Calculated mean nearest-neighbour distance and surface energy of films with (110) faces

The table lists the mean nearest-neighbour distance and surface energy of 11 films with (110) faces. We calculate all values with PET-OMAD-S in UPET.

```json
[
  {"crystal": "Cu2AuSn(110)", "crystal structure": "Cmcm", "film": "10.0 Å", "mean nearest-neighbour distance (Å)": 2.587, "surface energy (J/m²)": 0.7},
  {"crystal": "Al2PtIr(110)", "crystal structure": "P4/mmm", "film": "6.1 Å", "mean nearest-neighbour distance (Å)": 2.583, "surface energy (J/m²)": 1.9},
  {"crystal": "Mg2ZnPd(110)", "crystal structure": "P4/mmm", "film": "9.1 Å", "mean nearest-neighbour distance (Å)": 2.712, "surface energy (J/m²)": 1.0},
  {"crystal": "LaHg(110)", "crystal structure": "CsCl type", "film": "16.6 Å", "mean nearest-neighbour distance (Å)": 3.274, "surface energy (J/m²)": 0.6},
  {"crystal": "TiTa3(110)", "crystal structure": "Fm-3m", "film": "7.0 Å", "mean nearest-neighbour distance (Å)": 2.750, "surface energy (J/m²)": 2.3},
  {"crystal": "Cu(110)", "crystal structure": "fcc", "film": "7.5 Å", "mean nearest-neighbour distance (Å)": 2.449, "surface energy (J/m²)": 2.0},
  {"crystal": "SnSe(110)", "crystal structure": "rock salt", "film": "18.9 Å", "mean nearest-neighbour distance (Å)": 2.872, "surface energy (J/m²)": 0.4},
  {"crystal": "LiPd2Sn(110)", "crystal structure": "Heusler", "film": "9.0 Å", "mean nearest-neighbour distance (Å)": 2.629, "surface energy (J/m²)": 1.0},
  {"crystal": "GaBi(110)", "crystal structure": "zinc blende", "film": "13.4 Å", "mean nearest-neighbour distance (Å)": 2.730, "surface energy (J/m²)": 0.4},
  {"crystal": "AlN(110)", "crystal structure": "zinc blende", "film": "7.7 Å", "mean nearest-neighbour distance (Å)": 1.843, "surface energy (J/m²)": 2.4},
  {"crystal": "CsI(110)", "crystal structure": "rock salt", "film": "13.5 Å", "mean nearest-neighbour distance (Å)": 3.728, "surface energy (J/m²)": 0.1}
]
```

The mean nearest-neighbour distance and the surface energy run in opposite directions: where the mean nearest-neighbour distance is larger, the surface energy is usually lower. Compared with Cu2AuSn(110), TiTa3(110) has a larger mean nearest-neighbour distance (2.750 Å against 2.587 Å), yet a higher surface energy (2.3 J/m² against 0.7 J/m²), contrary to the trend. The surface energy separates Cu2AuSn(110) (0.7 J/m²) from Al2PtIr(110) (1.9 J/m²), even though their mean nearest-neighbour distance nearly matches (2.587 Å and 2.583 Å). The table spans surface energy values between 0.1 J/m², for CsI(110), and 2.4 J/m², for AlN(110).